# Computed band gap and effective electron mass of crystals that contain nitrogen

This table covers 9 crystals that contain nitrogen. The columns give band gap and effective electron mass, calculated with WC using FLEUR. The crystal structures were relaxed beforehand with PBE. The formula of each crystal fixes its mean atomic mass. The calculations play no part in it.

```
crystal    structure  mean atomic mass (u)  band gap (eV)  electron mass (mₑ)
Si3N4          Fd-3m                    20            3.2                0.38
ZnSiN2          R-3m                    30            2.1                0.43
YScAlInN4       Pmm2                    41            1.3                0.67
YInN2       I4_1/amd                    58            1.1                0.16
Y2ScInN4        R-3m                    49            0.8                0.40
YSc2InN4        P2/m                    44            0.8                0.28
YSc2InN4       I-4m2                    44            0.7                0.30
Y2ScInN4      I4/mmm                    49            0.4                0.11
B2PN            P3m1                    17            0.3                0.41
```

Where the mean atomic mass is higher, the effective electron mass is usually smaller. One exception involves YScAlInN4 and Si3N4. Of the two, YScAlInN4 has the higher mean atomic mass, 41 u to 20 u. Its effective electron mass, at 0.67 mₑ, is larger than the 0.38 mₑ of Si3N4. Y2ScInN4 (R-3m) and YSc2InN4 (P2/m) are another exception. Y2ScInN4 (R-3m) has the higher mean atomic mass, at 49 u against 44 u. Yet its effective electron mass is larger, at 0.40 mₑ against 0.28 mₑ. Of all entries, YScAlInN4 has the largest effective electron mass (0.67 mₑ). Y2ScInN4 (I4/mmm) has the smallest (0.11 mₑ).